## Crystals that contain indium, calculated maximum zone-centre phonon frequency without LO shift and formation energy

For 7 crystals that contain indium, UPET calculations at the PET-OMAD-S level give the maximum zone-centre phonon frequency without LO shift and formation energy shown below.

| crystal | structure | max. phonon at Γ, no LO shift (cm⁻¹) | formation energy (eV/atom) |
|---|---|---|---|
| InB2P3 | I-4m2 | 699.3 | -0.07 |
| AlInBAs3 | Imm2 | 555.8 | 0.00 |
| AlIn3Sb2As2 | Pm | 325.5 | -0.15 |
| Zn3In2Pt3 | Pmm2 | 217.8 | -0.32 |
| Ga3InSb4 | R3m | 209.9 | -0.10 |
| In2Cu3Ag | Amm2 | 189.0 | 0.05 |
| InCuAu2Sb | P3m1 | 165.3 | -0.03 |

Formation energy ranges from -0.32 eV/atom for Zn3In2Pt3 to 0.05 eV/atom for In2Cu3Ag. The formation energy does not follow the maximum zone-centre phonon frequency without LO shift in any clear way.